# Calculated maximum shift of a host atom and outward shift of the neighbours of point defects in crystals that contain aluminium

The table lists the maximum shift of a host atom and outward shift of the neighbours of 9 point defects in crystals that contain aluminium. All values were calculated with PET-MAD-S 1.6+D3(BJ) in UPET 0.3.1.

| crystal | crystal structure | defect | max. shift of a host atom (Å) | mean outward shift of neighbours (Å) |
|---|---|---|---|---|
| Al2Ga3InN6 | P3m1 | In-on-Ga antisite (site 2 of 3), cell of 36 atoms | 0.161 | 0.16 |
| Ga3AlN4 | C2/m | Ga-on-Al antisite, cell of 32 atoms | 0.046 | 0.04 |
| ScAlGaInO6 | R3 | Ga-on-Sc antisite, cell of 40 atoms | 0.093 | -0.07 |
| Al4TeSe2S | P3m1 | S vacancy, cell of 31 atoms | 0.170 | -0.17 |
| AlGa3Sb2P2 | Cm | Al vacancy, cell of 31 atoms | 0.430 | -0.18 |
| AlInCu2Se4 | I-4 | In vacancy, cell of 31 atoms | 0.206 | -0.20 |
| Al2Ga2SbP3 | R3m | Sb vacancy, cell of 31 atoms | 0.498 | -0.25 |
| GaAlSb2 | R3m | Ga vacancy, cell of 27 atoms | 0.305 | -0.30 |
| Al4SbAs2P | P-42m | As vacancy, cell of 63 atoms | 0.568 | -0.34 |

The maximum shift of a host atom ranges from 0.046 Å for the Ga-on-Al antisite in Ga3AlN4 to 0.568 Å for the As vacancy in Al4SbAs2P. Crystals with a larger maximum shift of a host atom mostly have a smaller outward shift of the neighbours. The In-on-Ga antisite in Al2Ga3InN6 does not fit this pattern when set beside the Ga-on-Al antisite in Ga3AlN4. Its maximum shift of a host atom is larger, 0.161 Å against 0.046 Å. Its outward shift of the neighbours is larger, 0.16 Å against 0.04 Å.